### Survey of crystals of space group P4/mmm with respect to volume per atom and bulk modulus

For 8 crystals of space group P4/mmm, the volume per atom and bulk modulus were calculated with r2SCAN using GPAW. The results are collected in the following table.

| crystal | volume per atom (Å³) | bulk modulus (GPa) |
|---|---|---|
| NaBi | 28.3 | 33 |
| TiGa | 15.5 | 129 |
| GeSnSe2 | 24.7 | 57 |
| SrCa2AsBr3 | 31.6 | 36 |
| Li3TlTe2Se | 28.8 | 31 |
| ScInN2 | 12.1 | 194 |
| HfTaGe2 | 18.8 | 142 |
| TaAl | 16.6 | 166 |

As a rule, the crystals whose bulk modulus is higher are those whose volume per atom is smaller. The tendency is not without exceptions. Not every pair follows the trend, however. SrCa2AsBr3 has a higher bulk modulus than NaBi, with 36 GPa compared with 33 GPa, but its volume per atom of 31.6 Å³ is larger than the 28.3 Å³ of NaBi.